## Films that contain sodium: maximum atomic spin moment and ionisation energy

Using VASP 6.6.1 and PBEsol, the maximum atomic spin moment and ionisation energy were calculated for 10 films that contain sodium, as listed in the table below.

| crystal | crystal structure | film | max. spin moment of an atom (μB) | ionisation energy (eV) |
|---|---|---|---|---|
| Na2CuF4(010) | P2_1/c | 4.6 Å | 0.7 | 5.5 |
| NaGdSeS(11-20) | R3m | 6.1 Å | 6.8 | 4.4 |
| NaNiO2(100) | C2/m | 5.0 Å | 0.6 | 6.5 |
| NaCrS2(11-20) | P-3m1 | 7.0 Å | 2.9 | 4.1 |
| Na2CeYSe4(010) | C2/m | 4.2 Å | 1.0 | 3.3 |
| NaPrS2(11-20) | R-3m | 4.1 Å | 1.9 | 3.6 |
| Na2LiNi3O6(001) | P-1 | 6.2 Å | 0.7 | 3.5 |
| NaMoF6(001) | Fm-3m | 4.2 Å | 0.8 | 5.2 |
| NaCoF4(010) | Cmmm | 14.2 Å | 3.1 | 7.4 |
| Cs2NaFeF6(110) | Fm-3m | 6.1 Å | 4.1 | 5.7 |

The ionisation energy and the maximum atomic spin moment vary largely independently of each other across the table. Averaged over the 3 crystals that contain sulfur, the maximum atomic spin moment is 3.9 μB. For the rest it is 1.6 μB. NaGdSeS(11-20) has the largest maximum atomic spin moment in the table, at 6.8 μB, and NaNiO2(100) the smallest, at 0.6 μB.